Calculations with LDA in VASP 6.6.1 give the minimum optical phonon frequency and density of the 14 crystals that contain cadmium listed in the table below.

```
crystal              min. optical phonon at Γ (cm⁻¹)  density (g/cm³)
CdPbTeSe (R3m)                                  64.8             8.13
Li2CdPd (Heusler)                              104.1             6.96
CdHgTeS (P3m1)                                  21.2             6.82
CdF2 (fluorite)                                245.1             6.65
Mg2CdHg2Te5 (I-4m2)                             21.9             6.03
Cd4Te3Se (P-43m)                                35.0             5.98
Ga2CdTe4 (I-4)                                  51.5             5.95
Mg2CdCu (Heusler)                               84.7             5.51
Ca2CdO3 (P-3m1)                                114.3             5.19
Cd2IBr3 (P-6m2)                                -39.7             4.79
CdZnS2 (P-4m2)                                  64.3             4.74
CsKCdSe2 (P-4m2)                                58.3             4.48
CaCdSi2O6 (C2/c)                                74.4             4.29
Na2MgCd (P6_3/mmc)                              41.8             2.95
```

The density spans a range from 2.95 g/cm³ for Na2MgCd up to 8.13 g/cm³ for CdPbTeSe. If one sorts the table by minimum optical phonon frequency, the density shows no clear pattern along the list. In minimum optical phonon frequency, CdPbTeSe and CdZnS2 are almost alike, at 64.8 cm⁻¹ and 64.3 cm⁻¹. In density they are not: CdPbTeSe has 8.13 g/cm³, CdZnS2 has 4.74 g/cm³. Where a frequency in the table carries a minus sign, the frequency is in fact imaginary. This indicates that the crystal is not stable in the structure used for the calculation.